Calculated with r2SCAN in the unnamed plane-wave code, the maximum atomic spin moment, distance to the site's neighbours and substitution energy of 16 point defects in crystals that contain scandium are collected in the table below.

```
crystal     crystal structure                                                              defect  max. spin moment of an atom (μB)  mean distance to neighbours (Å)  substitution energy (eV)
ScGaO3                     Cm                                          Hg-doped, cell of 30 atoms                             0.192                           2.3185                     9.632
ScSbO4                    I-4                                          Cd-doped, cell of 48 atoms                             0.172                           2.1234                     8.896
ScB3O6                     C2                                          Pb-doped, cell of 40 atoms                             0.152                           2.3357                     7.622
LuScAl2O6               P-3m1                                          Cl-doped, cell of 30 atoms                             0.159                           2.1880                     6.057
ScN               zinc blende                                          Pb-doped, cell of 32 atoms                             0.158                           2.3527                     5.758
ScNbO4                   P2/c                                          Ca-doped, cell of 24 atoms                             0.104                           2.2961                     4.250
ScInN2                 Pmn2_1                                           C-doped, cell of 32 atoms                             0.511                           2.2018                     4.109
ScAl2GaN4                  Pm                                          Cd-doped, cell of 32 atoms                             0.149                           2.1795                     4.069
ScAl2In3N6               P31m                                          Hg-doped, cell of 36 atoms                             0.206                           2.2482                     3.770
Sc3InN4                  Pmm2   Mn-doped, +2% biaxial strain in the (001) plane, cell of 32 atoms                             3.372                           2.1304                     3.641
YSc3AlN5                   Cm                                          Mn-doped, cell of 30 atoms                             3.381                           2.2133                     3.482
ScBiSb2Se6                  –                                   Mn-doped, sheet, cell of 40 atoms                             3.944                           2.6760                     3.344
Sc2GaIn2N5                 Cm                                           C-doped, cell of 30 atoms                             0.366                           2.2868                     3.305
ScZnAlO4                  R3m  Cu-doped, −3% biaxial strain in the (0001) plane, cell of 28 atoms                             0.622                           1.9530                     2.622
ScV2AgO7                   C2                                          Mo-doped, cell of 33 atoms                             0.398                           1.8225                     2.459
ScTaO4                   C2/c                                          Ti-doped, cell of 24 atoms                             0.726                           2.2285                     2.362
```

- Maximum atomic spin moment and substitution energy tend to move in opposite directions here: a higher substitution energy mostly comes with a smaller maximum atomic spin moment.
- Against the tendency, Hg-doped ScGaO3 has a higher substitution energy than Ca-doped ScNbO4 (9.632 eV against 4.250 eV) and still a maximum atomic spin moment that is larger, 0.192 μB against 0.104 μB.
- Of the crystals in the table, 8 contain oxygen. Their mean maximum atomic spin moment is 0.316 μB, while the remaining ones average 1.511 μB.